For 12 crystals of space group P2, the maximum zone-centre phonon frequency without LO shift, volume per atom and minimum optical phonon frequency were calculated at the CHGNet 0.3.0 level using the chgnet package. The results are collected in the following table.

| crystal | max. phonon at Γ, no LO shift (cm⁻¹) | volume per atom (Å³) | min. optical phonon at Γ (cm⁻¹) |
|---|---|---|---|
| ZrSiGeO6 | 1027.2 | 18.7 | −57.04 |
| WSn3O8 | 487.0 | 13.2 | 79.25 |
| Hf2WSiO8 | 725.7 | 11.2 | 78.62 |
| SiGeSnO6 | 1000.3 | 17.8 | −78.87 |
| GaCuW2O8 | 756.4 | 11.3 | 87.63 |
| ZrHfNbMoO8 | 727.4 | 14.2 | 59.17 |
| MgHgW2O8 | 782.7 | 12.8 | 44.53 |
| HfSiGeO6 | 1046.1 | 18.3 | −63.35 |
| MgZnTe2O8 | 696.4 | 11.5 | 90.43 |
| MgCdW2O8 | 838.7 | 12.4 | 71.18 |
| ZnCdW2O8 | 826.8 | 12.4 | 66.05 |
| MgZnW2O8 | 803.4 | 11.5 | 74.18 |

Crystals with a higher minimum optical phonon frequency tend to have a smaller volume per atom. An exception: WSn3O8 has a higher minimum optical phonon frequency than MgCdW2O8 (79.25 cm⁻¹ and 71.18 cm⁻¹), but the volume per atom of WSn3O8, 13.2 Å³, is larger than that of MgCdW2O8, 12.4 Å³.

Of the crystals in the table, 3 contain germanium. Their mean volume per atom is 18.3 Å³, against 12.3 Å³ for the others. Consider MgZnW2O8 11.5 Å³, MgCdW2O8 12.4 Å³, MgHgW2O8 12.8 Å³. Only one element is exchanged, each time for the next one down the group, and the volume per atom rises every time. Reading down the volume per atom column, the largest value is that of ZrSiGeO6, 18.7 Å³, and the smallest value is that of Hf2WSiO8, 11.2 Å³. The table of phonon frequencies should be read with one convention in mind: a negative value marks an imaginary frequency. Where such a value occurs, the structure is not stable in this form.